The table lists the effective electron mass and band gap of 11 crystals that contain oxygen, calculated with mBJ in VASP 6.6.1. Structural relaxation preceded the calculations and was done with PBE.

```
crystal            electron mass (mₑ)  band gap (eV)
NaLaPb2O6 (I-42m)               0.254           0.52
ZnCdGeO4 (Pmma)                 0.312           2.30
MgZn2CdSn2O8 (Pm)               0.343           2.66
CsBiO2 (R-3m)                   0.410           1.63
TaPb2BiO6 (Fm-3m)               0.432           1.69
MgZn2SnO4 (P-42m)               0.620           1.49
SiCO4 (F-43m)                   0.644           7.64
Li3AsO4 (Pnma)                  0.831           6.55
Mg2ZrGeO6 (R3)                  0.913           5.53
Si3SnO8 (P-4)                   1.367           6.03
Y3AlO6 (R3)                     1.964           6.11
```

With some exceptions, the crystals with larger band gaps are also those with larger effective electron masses. Compare ZnCdGeO4 (band gap 2.30 eV, effective electron mass 0.312 mₑ) with MgZn2SnO4 (band gap 1.49 eV, effective electron mass 0.620 mₑ). The band gap is larger for ZnCdGeO4, but the effective electron mass is smaller, contrary to the tendency. Likewise, SiCO4 has a larger band gap than Si3SnO8 (7.64 eV versus 6.03 eV), while the effective electron mass of SiCO4 is smaller (0.644 mₑ versus 1.367 mₑ).